# Calculated change in volume per atom and density of states near the Fermi level of point defects in crystals that contain molybdenum

For 8 point defects in crystals that contain molybdenum, the change in volume per atom and density of states near the Fermi level were calculated with PBEsol. The calculations were performed with the unnamed code, and the results are collected in the table.

```
crystal	crystal structure	defect	change in volume (%)	DOS within 0.4 eV of the Fermi level (states/eV per atom)
Mo3Ge	Pm-3n	V-doped, cell of 32 atoms	-0.53	0.504
Mo3Sn	Pm-3n	Pb-doped, cell of 32 atoms	0.44	0.582
W6MoN7	P-6m2	4.76% Cl	2.58	0.505
TiMo3N4	P-6m2	Sb-doped, cell of 32 atoms	2.67	0.416
Ta3WMo2	Amm2	25% Ag	0.73	0.776
Ti3MoCN3	Amm2	W-doped, cell of 32 atoms	0.09	0.358
Ta2WMoC4	Amm2	P-doped, cell of 24 atoms	3.29	0.484
Zr2Mo2SiC3	P6_3mc	8.33% Sc	-0.31	0.372
```

Of the crystals listed, P-doped Ta2WMoC4 has the largest change in volume per atom (3.29 %) and V-doped Mo3Ge the smallest change in volume per atom (−0.53 %). When the crystals are compared by density of states near the Fermi level, no consistent trend in the change in volume per atom is observed.